Table of minimum optical phonon frequency, transverse speed of sound and density for crystals of space group Pmm2

Here are 9 crystals of space group Pmm2. For each I give the minimum optical phonon frequency, transverse speed of sound and density as I calculated them at the PBEsol level with VASP 6.6.1.

| crystal | min. optical phonon at Γ (cm⁻¹) | transverse speed of sound (km/s) | density (g/cm³) |
|---|---|---|---|
| MgHgTeSe | 27.52 | 1.51 | 5.85 |
| Mg3CdTe3Se | 40.43 | 1.73 | 4.22 |
| ScAuTeS | 54.13 | 1.94 | 7.52 |
| Ta2SiGe | 125.08 | 2.15 | 11.94 |
| CuPtMo2 | 90.07 | 2.48 | 13.15 |
| ScTaAlGa | 98.20 | 2.91 | 7.84 |
| Ta2WMoN4 | 75.52 | 3.67 | 14.02 |
| Si7C | 122.36 | 5.17 | 2.52 |
| BPC2 | 443.73 | 8.87 | 3.32 |

Where the transverse speed of sound is higher, the minimum optical phonon frequency is mostly higher as well. I'd point out Ta2WMoN4 and Ta2SiGe as a counterexample. Ta2WMoN4 has a transverse speed of sound of 3.67 km/s and Ta2SiGe one of 2.15 km/s, while their minimum optical phonon frequencies are 75.52 cm⁻¹ and 125.08 cm⁻¹, so the minimum optical phonon frequency of Ta2WMoN4 is lower. I get the highest minimum optical phonon frequency for BPC2 (443.73 cm⁻¹) and the lowest minimum optical phonon frequency for MgHgTeSe (27.52 cm⁻¹). Split by whether they contain tellurium, the crystals give mean minimum optical phonon frequencies of 40.69 cm⁻¹ (those 3) and 159.16 cm⁻¹ (the rest).